## Ionisation energy and electron affinity for a set of sheets that contain tin

Here we collect calculated ionisation energy and electron affinity for 9 sheets that contain tin. The calculations used r2SCAN+rVV10 and were run in VASP. We took the structures as relaxed with PBEsol and did not relax them again.

```
crystal  ionisation energy (eV)  electron affinity (eV)
TiSn2S6                     6.7                     5.8
ZrSn2S6                     6.9                     5.6
ZrSnS4                      6.9                     5.2
SnSe2                       6.3                     5.2
SnSeS                       6.4                     5.2
SnSe                        4.2                     3.3
Sn2TeSe                     4.1                     3.3
SnS                         4.7                     3.0
SnPbO2                      4.9                     2.0
```

- Crystals with a higher ionisation energy mostly have a larger electron affinity as well, though this is a tendency and not a strict rule.
- The trend does not hold for SnPbO2 and Sn2TeSe. The ionisation energy is 4.9 eV for SnPbO2 and 4.1 eV for Sn2TeSe, while the electron affinity is 2.0 eV and 3.3 eV respectively, so the electron affinity of SnPbO2 is smaller.
- If we separate out the 5 crystals that contain sulfur, their mean electron affinity comes to 5.0 eV, against 3.5 eV for the rest.
- Of all the crystals listed, TiSn2S6 has the largest electron affinity, at 5.8 eV. The smallest value belongs to SnPbO2, at 2.0 eV.